For 6 crystals that contain lead, band gap and effective hole mass were calculated with r2SCAN+rVV10 in VASP 6.6.1, and the table gives the results. Before these calculations, all structures had been relaxed with r2SCAN. Mean atomic mass needs no calculation and is derived from the formula.

```
crystal,structure,mean atomic mass (u),band gap (eV),hole mass (mₑ)
ZnPbSeS,P3m1,95.90,0.76,0.667
WPbO4,P2_13,75.84,4.82,4.215
PbSe2O5,P2_1/c,55.64,3.58,1.520
Si3Ge5SnPb,P1,77.33,0.47,0.093
Si2GePbO8,P3m1,38.67,1.31,2.304
Ba3Ti2PbO9,Cmmm,57.26,1.73,1.427
```

The effective hole mass is largest for WPbO4 and smallest for Si3Ge5SnPb. As a rule, though not in every case, the crystals with a larger effective hole mass also have a larger band gap. Si2GePbO8 and PbSe2O5 go against this tendency. The effective hole mass of Si2GePbO8 is 2.304 mₑ and that of PbSe2O5 is 1.520 mₑ, but the band gap of Si2GePbO8, 1.31 eV, is smaller than that of PbSe2O5, 3.58 eV.